A comparison of mean nearest-neighbour distance and density across crystals of four elements

Calculations with PBEsol in GPAW provide the mean nearest-neighbour distance and density of the 16 crystals of four elements shown in the table below. Unlike the other quantities, the mean atomic mass is not calculated but derived from the chemical formula.

| crystal | mean nearest-neighbour distance (Å) | mean atomic mass (u) | density (g/cm³) |
|---|---|---|---|
| Pd2PtIrGe4 (Pm) | 2.4647 | 111 | 11.74 |
| Al2Pt4P3I3 (P3m1) | 2.4704 | 109 | 8.77 |
| MnCdTeSe (R3m) | 2.6183 | 93 | 5.38 |
| CsCdBr2Cl (P4/mmm) | 2.8918 | 88 | 4.68 |
| Ga2InSbAs2 (I-4m2) | 2.5450 | 88 | 5.49 |
| Zn4CoCu2Au (Pmmm) | 2.5700 | 81 | 10.39 |
| MgZnAgSn (F-43m) | 2.9223 | 79 | 6.83 |
| BaSnSeO2 (P4/mmm) | 2.4130 | 73 | 6.38 |
| GaCuTeS (I2_12_12_1) | 2.3790 | 73 | 5.41 |
| MgZnGe2As4 (I-4) | 2.4627 | 67 | 4.71 |
| ZrTaCo4Si4 (C2/m) | 2.3260 | 62 | 8.02 |
| Si5Ge5PbC (Cm) | 2.2597 | 60 | 4.84 |
| BaAlGeH (P3m1) | 2.1532 | 59 | 4.75 |
| Ba2VCrS6 (P-3m1) | 2.5318 | 57 | 4.50 |
| Sc2SnPbO6 (R3) | 2.0943 | 51 | 6.59 |
| NbV2MoS6 (R3) | 2.3560 | 48 | 4.99 |

Crystals with a larger mean nearest-neighbour distance tend, on the whole, to have a higher mean atomic mass as well. MgZnAgSn departs from this tendency. Its mean nearest-neighbour distance is larger than that of Pd2PtIrGe4 (2.9223 Å against 2.4647 Å), yet its mean atomic mass is lower (79 u against 111 u). The comparison of Ba2VCrS6 with GaCuTeS likewise departs from the trend. Here Ba2VCrS6 exhibits the larger mean nearest-neighbour distance (2.5318 Å versus 2.3790 Å), yet its mean atomic mass of 57 u is lower than the 73 u found for GaCuTeS.